The table below lists the density of states near the Fermi level and volume per atom of 10 crystals of space group R3m that contain nitrogen, as calculated with LDA in Quantum ESPRESSO.

```
crystal    DOS within 0.2 eV of the Fermi level (states/eV per atom)  volume per atom (Å³)
Al2AsN                                                         0.183                15.488
Hf2Mo2C3N                                                      0.331                10.749
HfVCN                                                          0.426                 9.992
HfTi4CN4                                                       0.355                 9.650
HfTaCN                                                         0.285                11.015
HfNbCN                                                         0.320                11.067
CdSnN2                                                         0.157                15.206
TaNbCN                                                         0.301                10.629
Ti2Nb2VN5                                                      0.471                 9.423
TiVCN                                                          0.396                 8.866
```

The volume per atom ranges from 8.866 Å³ for TiVCN to 15.488 Å³ for Al2AsN. As a rule, those crystals whose density of states near the Fermi level is higher have a volume per atom that is smaller.

An exception is Al2AsN compared with CdSnN2. Its density of states near the Fermi level is higher: 0.183 states/eV per atom versus 0.157 states/eV per atom. Its volume per atom is larger: 15.488 Å³ versus 15.206 Å³. Averaged over the 7 crystals that contain carbon, the volume per atom is 10.281 Å³. For the remaining crystals the average is 13.372 Å³. In the series HfVCN 9.992 Å³, HfNbCN 11.067 Å³, HfTaCN 11.015 Å³, where a single element is replaced by the next one down its group, the volume per atom does not change in one direction throughout.